Crystals of three elements: Young's modulus and Poisson's ratio

The data cover 14 crystals of three elements. For each one the table gives the Young's modulus and Poisson's ratio. We calculated them with PET-OMAD-S, using UPET 0.3.1.

```
crystal           Young's modulus (GPa)  Poisson's ratio
CaAl2Te4 (P-42m)                  14.58            0.402
Hg4TeSe3 (P-43m)                  37.32            0.369
Mg6BiAs3 (Cm)                     49.38            0.319
PdPtTe4 (P2_1/c)                  55.68            0.396
MgZn2Se3 (P3m1)                   57.56            0.328
GaIn5As6 (P31m)                   66.09            0.297
Y3Cu2Au (P-3m1)                   86.38            0.317
SrZn4Cu (Cmmm)                    90.46            0.277
Bi2TeO2 (I4/mmm)                  93.28            0.302
ScTaO4 (P2/c)                    187.93            0.322
Ta2GeC (Immm)                    200.65            0.312
ScWO4 (Cmmm)                     246.87            0.302
AlCuW (Imma)                     260.80            0.281
Zr2HfN3 (P-6m2)                  365.28            0.238
```

The highest Young's modulus belongs to Zr2HfN3 (365.28 GPa). The lowest Young's modulus belongs to CaAl2Te4 (14.58 GPa). As a rule of thumb, a higher Young's modulus comes with a lower Poisson's ratio in this table. Some crystals do not follow it. One exception is ScTaO4. It has a higher Young's modulus than GaIn5As6 (187.93 GPa against 66.09 GPa), but its Poisson's ratio is higher (0.322 against 0.297).